This table collects the distance to the site's neighbours and change in volume per atom of 16 sulfur-doped crystals that contain carbon. The values come from PET-OMAD-S calculations carried out in UPET.

| crystal | crystal structure | defect | mean distance to neighbours (Å) | change in volume (%) |
|---|---|---|---|---|
| Si2GeC | P3m1 | S-doped, cell of 36 atoms | 2.456 | 4.0 |
| HfC | rock salt | S-doped, cell of 54 atoms | 2.460 | 1.4 |
| MgNi3C | Pm-3m | S-doped, cell of 40 atoms | 2.102 | 3.1 |
| TaNbCN | P3m1 | S-doped, cell of 36 atoms | 2.377 | 2.4 |
| WMo3C4 | P6_3/mmc | S-doped, cell of 32 atoms | 2.332 | 2.3 |
| WMoC2 | P-3m1 | S-doped, cell of 36 atoms | 2.334 | 2.0 |
| NbC | rock salt | S-doped, cell of 54 atoms | 2.456 | 1.8 |
| Mo3P2C | R32 | S-doped, cell of 24 atoms | 2.425 | 2.4 |
| ZrHfCN | P3m1 | S-doped, cell of 36 atoms | 2.445 | 2.5 |
| LuNi2B2C | I4/mmm | S-doped, cell of 30 atoms | 1.651 | 2.1 |
| ZrTa5C6 | P-3m1 | S-doped, cell of 48 atoms | 2.443 | 1.8 |
| Ti4C3N | Pm-3m | S-doped, cell of 32 atoms | 2.296 | 3.1 |
| Si8GeC3 | P3m1 | S-doped, cell of 36 atoms | 2.495 | 4.1 |
| Ta2W3CN4 | P-6m2 | S-doped, cell of 40 atoms | 2.321 | 1.8 |
| Re2C | P6_3/mmc | S-doped, cell of 24 atoms | 2.259 | 2.7 |
| Zr2CN | P-6m2 | S-doped, cell of 32 atoms | 2.551 | 2.9 |

The change in volume per atom and the distance to the site's neighbours show no evident connection here. At the two ends of the range in distance to the site's neighbours stand S-doped Zr2CN, with 2.551 Å, and S-doped LuNi2B2C, with 1.651 Å.